### Maximum atomic spin moment, formation energy and band gap on the k-point mesh of crystals that contain manganese

The table below covers 10 crystals that contain manganese. The maximum atomic spin moment, formation energy and band gap on the k-point mesh in it were calculated with PBE+U, using VASP. A gap below 0.1 eV counts as zero. The mean atomic mass isn't something we calculated. It follows directly from the formula. It is worth keeping in mind that some of these crystals exist only on paper. The calculations say nothing about whether each one can actually be made.

```
crystal       structure  max. spin moment of an atom (μB)  formation energy (eV/atom)  mean atomic mass (u)  gap on the k-point mesh (eV)
Mn3AgO4            R-3c                               4.4                       -1.43                  42.1                           0.0
Li4Mn5Ni3O16         Cm                               3.3                       -1.79                  26.2                           0.0
MnAg2O3          Cmc2_1                               3.4                       -0.87                  53.1                           0.0
Mn3CrP4O16           Pm                               3.9                       -2.47                  24.9                           0.3
Mn2TlO4            Pnma                               3.9                       -1.69                  54.0                           0.3
Nb2MnInO8          C2/c                               3.9                       -2.61                  40.3                           0.8
Na11Li3Mn2O9         P3                               4.5                       -1.62                  21.1                           0.9
Sr5V2Mn3O15          P1                               3.0                       -2.64                  37.8                           1.3
Li2MnRhF7          Ima2                               4.6                       -2.63                  27.7                           1.7
YNbMn2O6         P2_1/c                               4.6                       -2.85                  38.8                           2.6
```

A crystal with a larger band gap on the k-point mesh here usually has a lower formation energy, though it isn't a strict rule. Not every crystal fits, though. Na11Li3Mn2O9 has a band gap on the k-point mesh of 0.9 eV against 0.3 eV for Mn3CrP4O16, but its formation energy, at -1.62 eV/atom, is higher than the -2.47 eV/atom of Mn3CrP4O16.